Calculated gap between filled and empty levels, defect formation energy, outward shift of the neighbours and maximum shift of a host atom of point defects in crystals that contain sulfur

The table below covers 6 point defects in crystals that contain sulfur. For each one it gives the gap between filled and empty levels, defect formation energy, outward shift of the neighbours and maximum shift of a host atom as I computed them with PBE+D3(BJ) in VASP 6.6.1.

| crystal | crystal structure | defect | gap between filled and empty levels (eV) | defect formation energy (eV) | mean outward shift of neighbours (Å) | max. shift of a host atom (Å) |
|---|---|---|---|---|---|---|
| Ti2Sn2SeS7 | P3m1 | Ti vacancy (next to 6 S), cell of 35 atoms | 0.000 | 5.4 | -0.2 | 0.760 |
| PtSnS4 | P2/m | S-on-Pt antisite, −2.25% biaxial strain in the (001) plane, cell of 24 atoms | 0.779 | 2.1 | 0.2 | 0.592 |
| As2S3 | C2/m | As vacancy (3-fold site), cell of 29 atoms | 0.000 | 2.2 | 0.1 | 0.272 |
| TiSnS4 | P-3m1 | S-on-Sn antisite, −1.2% biaxial strain in the (0001) plane, cell of 24 atoms | 0.235 | 2.3 | -0.1 | 0.108 |
| In2SeS | P-3m1 | S-on-Se antisite, −1.5% biaxial strain in the (0001) plane, cell of 32 atoms | 0.827 | -0.3 | 0.0 | 0.028 |
| WSeS | P-6m2 | Se-on-S antisite, cell of 24 atoms | 0.835 | 0.5 | 0.0 | 0.027 |

As a rough trend, the entries with a larger gap between filled and empty levels have a lower defect formation energy. I'd point to the S-on-Sn antisite in TiSnS4 and the As vacancy in As2S3 as one exception. The gap between filled and empty levels is 0.235 eV for the S-on-Sn antisite in TiSnS4 and 0.000 eV for the As vacancy in As2S3, while the defect formation energy is 2.3 eV for the S-on-Sn antisite in TiSnS4 and 2.2 eV for the As vacancy in As2S3, so the defect formation energy of the S-on-Sn antisite in TiSnS4 is higher despite its larger gap between filled and empty levels.

Each defect is neutral, and its energy assumes atoms are exchanged with the pure elements.